## Longitudinal speed of sound and bulk modulus of crystals that contain sulfur

I ran PBEsol calculations in the unnamed code for 8 crystals that contain sulfur, and the table collects their longitudinal speed of sound and bulk modulus.

```
crystal       structure  longitudinal speed of sound (km/s)  bulk modulus (GPa)
In4Te3S3             P1                                2.76               21.67
Pb7Te2S5           C2/m                                3.41               53.21
Zn2Hg2TeS3         P3m1                                3.53               57.64
MgHg3S4            P3m1                                3.55               59.03
Cd3Se2S            Immm                                4.18               74.76
Ca3GeS             Imma                                4.87               41.15
MgMnCu4Si2S8         Pm                                5.76               84.64
Ni3SO6               R3                                6.92              170.47
```

- Longitudinal speed of sound ranges from 2.76 km/s for In4Te3S3 up to 6.92 km/s for Ni3SO6.
- Where the bulk modulus is higher, the longitudinal speed of sound is usually higher too.
- Zn2Hg2TeS3 does not fit the trend. Compared with Ca3GeS, its bulk modulus is higher (57.64 GPa against 41.15 GPa), while its longitudinal speed of sound is lower (3.53 km/s against 4.87 km/s).
- Of the entries, 3 contain tellurium. Their mean longitudinal speed of sound is 3.23 km/s, while the other crystals come to 5.06 km/s.